Calculations with rev-vdW-DF2 in VASP gave the formation energies of 8 crystals that contain tin, which are listed in the table. Unlike the other columns, the mean atomic mass came directly from the formula of each crystal.

\begin{tabular}{lrrr}
\hline
crystal & structure & formation energy (eV/atom) & mean atomic mass (u) \\
\hline
NiRuSn8 & I-4c2 & -0.13 & 110.94 \\
Si2SnC3 & Imm2 & 0.57 & 35.15 \\
Ta2PtSnSe8 & P3m1 & -0.53 & 108.95 \\
Sn4TeS7 & R3m & -0.19 & 68.91 \\
Sn6N & P-31c & 0.21 & 103.75 \\
SnPb3TeSe3 & Pm & -0.48 & 138.10 \\
In6Sn3Te11Se & Cm & -0.27 & 120.36 \\
NbSi3SnC3 & P3m1 & 0.07 & 41.49 \\
\hline
\end{tabular}

In most pairs of crystals, the one with the higher formation energy had the lower mean atomic mass. In6Sn3Te11Se and Ta2PtSnSe8 did not fit this. The formation energy of In6Sn3Te11Se was higher (−0.27 eV/atom against −0.53 eV/atom), but its mean atomic mass, 120.36 u, was higher than the 108.95 u of Ta2PtSnSe8.